# Calculated maximum shift of a host atom and maximum gap near the Fermi level for point defects in crystals that contain phosphorus

Each row is one of 8 point defects in crystals that contain phosphorus. The maximum shift of a host atom and maximum gap near the Fermi level come from calculations with r2SCAN. The program was the unnamed code.

```
crystal        crystal structure                                                      defect  max. shift of a host atom (Å)  max. gap near the Fermi level (eV)
TaNbP2O10                   P4mm                          Ta-on-P antisite, cell of 28 atoms                          0.340                                3.71
Al4Ga3AsP6                   R3m  Al-on-Ga antisite (next to 1 As and 3 P), cell of 42 atoms                          0.004                                1.47
Al5Ga2InAs2P6                 P1                           Cu interstitial, cell of 33 atoms                          0.116                                0.91
Al4AsP3                     Amm2                   P vacancy (site 1 of 2), cell of 31 atoms                          0.603                                0.89
AlGa5As3P3                    Pm                           As interstitial, cell of 25 atoms                          1.091                                0.65
GaIn5Sb2P4                  C222                            P interstitial, cell of 25 atoms                          0.532                                0.47
Al4PN3                     P-43m                           N-on-P antisite, cell of 64 atoms                          0.270                                0.40
ZnSnAsP                       Cc                          P-on-Sn antisite, cell of 32 atoms                          0.246                                0.34
```

These crystals show no clear relation between maximum shift of a host atom and maximum gap near the Fermi level.